For 12 crystals that contain titanium, the table gives the mean nearest-neighbour distance and density of states near the Fermi level. These values come from calculations with RPBE, carried out in Quantum ESPRESSO.

```
crystal             mean nearest-neighbour distance (Å)  DOS within 0.2 eV of the Fermi level (states/eV per atom)
TiNbAl5Co (P4/mmm)                                2.696                                                       0.68
TiAl5CoMo (P4/mmm)                                2.663                                                       0.74
TiVMnRu (P4mm)                                    2.570                                                       0.30
TiMoN (I-4m2)                                     2.085                                                       0.60
Ti4CN3 (Pm-3m)                                    2.144                                                       0.38
TiC (rock salt)                                   2.177                                                       0.15
TiN (rock salt)                                   2.135                                                       0.44
TiAl5CoW (P4/mmm)                                 2.669                                                       0.71
TiSiN (I-4m2)                                     1.924                                                       0.75
HfTi2CN2 (P3m1)                                   2.183                                                       0.38
HfTiN2 (P4/mmm)                                   2.216                                                       0.44
TiTaAl5Co (P4/mmm)                                2.701                                                       0.61
```

Between the density of states near the Fermi level and the mean nearest-neighbour distance there is no clear relation in this table. The highest density of states near the Fermi level in the table belongs to TiSiN, at 0.75 states/eV per atom, and the lowest to TiC, at 0.15 states/eV per atom. With densities of states near the Fermi level of 0.74 states/eV per atom and 0.75 states/eV per atom, TiAl5CoMo and TiSiN are nearly level, whereas their mean nearest-neighbour distances of 2.663 Å and 1.924 Å are not. If we separate out the 3 crystals that contain carbon, their mean density of states near the Fermi level is 0.30 states/eV per atom, against 0.59 states/eV per atom for the rest.